### Crystals that contain lithium: formation energy and volume per atom

We calculated the formation energy and volume per atom of 21 crystals that contain lithium with MACE-MPA-0, using MACE. The results are collected in the table.

<table>
<tr><th>crystal</th><th>formation energy (eV/atom)</th><th>volume per atom (Å³)</th></tr>
<tr><td>LiTi2O4 (spinel)</td><td>−3.0049</td><td>10.75</td></tr>
<tr><td>Na3LiAl4O8 (C2)</td><td>−2.7424</td><td>12.57</td></tr>
<tr><td>KLi3Nb4O12 (R3)</td><td>−2.5884</td><td>12.04</td></tr>
<tr><td>Li8SiGeO8 (Amm2)</td><td>−2.2874</td><td>9.80</td></tr>
<tr><td>BaLi2MgAs2O8 (P-3)</td><td>−2.2043</td><td>12.49</td></tr>
<tr><td>LiGaO2 (Imma)</td><td>−2.0114</td><td>8.86</td></tr>
<tr><td>Li3SbO4 (I4/mmm)</td><td>−1.9406</td><td>9.59</td></tr>
<tr><td>Li2ZnGe2O6 (P2)</td><td>−1.8887</td><td>14.58</td></tr>
<tr><td>Li4H3IO3 (P2_1/m)</td><td>−1.6511</td><td>14.41</td></tr>
<tr><td>Ba2LiBrO6 (Fm-3m)</td><td>−1.5367</td><td>13.59</td></tr>
<tr><td>Li2InRhO4 (P-3m1)</td><td>−1.4746</td><td>13.15</td></tr>
<tr><td>Li4SO3 (P3m1)</td><td>−1.3410</td><td>10.04</td></tr>
<tr><td>CsLi2CuO2 (I4/mmm)</td><td>−1.3004</td><td>14.51</td></tr>
<tr><td>NaLiCu2O2 (Immm)</td><td>−1.1474</td><td>14.08</td></tr>
<tr><td>Li2TaNbS6 (Pmc2_1)</td><td>−1.0296</td><td>20.60</td></tr>
<tr><td>Li2CdSiSe4 (I-4)</td><td>−0.8367</td><td>25.04</td></tr>
<tr><td>Li16Nb2P8O (R-3)</td><td>−0.8296</td><td>16.05</td></tr>
<tr><td>NaLiNb2S6 (R32)</td><td>−0.8246</td><td>20.81</td></tr>
<tr><td>LiVGaS4 (Imma)</td><td>−0.8143</td><td>18.68</td></tr>
<tr><td>LiMgPtSn (F-43m)</td><td>−0.6692</td><td>17.08</td></tr>
<tr><td>LiZn2Ru (Heusler)</td><td>−0.1014</td><td>13.81</td></tr>
</table>

As a tendency, a larger volume per atom went with a higher formation energy in this table. Comparing Li2TaNbS6 with LiZn2Ru gave an exception. Li2TaNbS6 had a larger volume per atom, 20.60 Å³ against 13.81 Å³, and still a formation energy that was lower, −1.0296 eV/atom against −0.1014 eV/atom.